The table lists volume per atom, maximum atomic spin moment and formation energy for 15 crystals that contain indium, calculated with PBE+U in VASP 6.6.1. Mean atomic masses come from the chemical formulas, not from the calculations.

\begin{tabular}{lrrrr}
\hline
crystal & volume per atom (Å³) & max. spin moment of an atom (μB) & formation energy (eV/atom) & mean atomic mass (u) \\
\hline
Gd3InAu2Pt (Pnma) & 23.92 & 7.0 & -0.87 & 167.94 \\
Gd4InCo (F-43m) & 26.80 & 7.0 & -0.25 & 133.79 \\
EuIn2Ir4Si4 (I-42m) & 18.50 & 6.7 & -0.65 & 114.80 \\
EuIn4Cu (Cmcm) & 24.68 & 6.7 & -0.28 & 112.46 \\
GdIn7Ni2 (I4/mmm) & 22.18 & 7.0 & -0.26 & 107.84 \\
Eu2InSi2 (P4/mbm) & 25.44 & 6.7 & -0.42 & 94.98 \\
Ba2In2CoO6 (Cm) & 16.50 & 2.5 & -2.16 & 59.93 \\
InNi2Sb3O8 (Ama2) & 15.82 & 1.8 & -1.56 & 51.82 \\
V2In2Sb2O9 (Pbam) & 14.88 & 1.9 & -2.05 & 47.94 \\
BaMnInF7 (C2/c) & 15.32 & 4.7 & -3.27 & 44.01 \\
Mn3GaInO6 (Cm) & 13.13 & 4.6 & -2.05 & 40.49 \\
NbVInO6 (P4\_2nm) & 11.94 & 1.0 & -2.53 & 39.41 \\
Mn6InO8 (R-3m) & 15.25 & 4.4 & -1.75 & 38.16 \\
MnInF5 (Cmcm) & 15.93 & 4.7 & -2.84 & 37.82 \\
Na2InNiF7 (Imma) & 13.95 & 1.8 & -2.80 & 32.04 \\
\hline
\end{tabular}

In this table, a larger volume per atom usually comes with a larger maximum atomic spin moment. The tendency fails for InNi2Sb3O8 compared with Mn3GaInO6. Its volume per atom is larger (15.82 Å³ against 13.13 Å³), but its maximum atomic spin moment is smaller (1.8 μB against 4.6 μB). The 3 crystals that contain gadolinium have a mean volume per atom of 24.30 Å³, the others one of 16.78 Å³.